Computed formation energy, shear modulus and bulk modulus for crystals of space group Pm

This table holds formation energy, shear modulus and bulk modulus for 13 crystals of space group Pm. The calculations used PET-MAD-S 1.6+D3(BJ) as implemented in UPET.

```
crystal        formation energy (eV/atom)  shear modulus (GPa)  bulk modulus (GPa)
La2Br5Cl                           -2.584                 16.5                33.8
Mg7CdTe2Se2S4                      -1.361                 17.6                50.1
YAlGa2N4                           -1.083                 64.5               161.3
Mo4TeSe2S5                         -0.871                 32.7                46.2
Bi4S4BrCl3                         -0.860                 12.1                24.9
HfSi3GeSnN8                        -0.829                 60.3               139.2
Y2AlGa3In2N8                       -0.829                 54.9               147.6
MgCd7Te2Se2S4                      -0.812                 15.2                51.6
Mo4Te2SeS5                         -0.805                 26.4                43.9
In4Se3S                            -0.674                 20.8                32.9
Al3GaInAs5                         -0.509                 36.4                66.5
Al3Ga2In5As10                      -0.434                 31.8                63.0
Sb4Te2SeS3                         -0.200                 13.7                22.9
```

In this set, the bulk modulus does not follow the formation energy in any clear way. The formation energy is highest for Sb4Te2SeS3, with -0.200 eV/atom, and lowest for La2Br5Cl, with -2.584 eV/atom.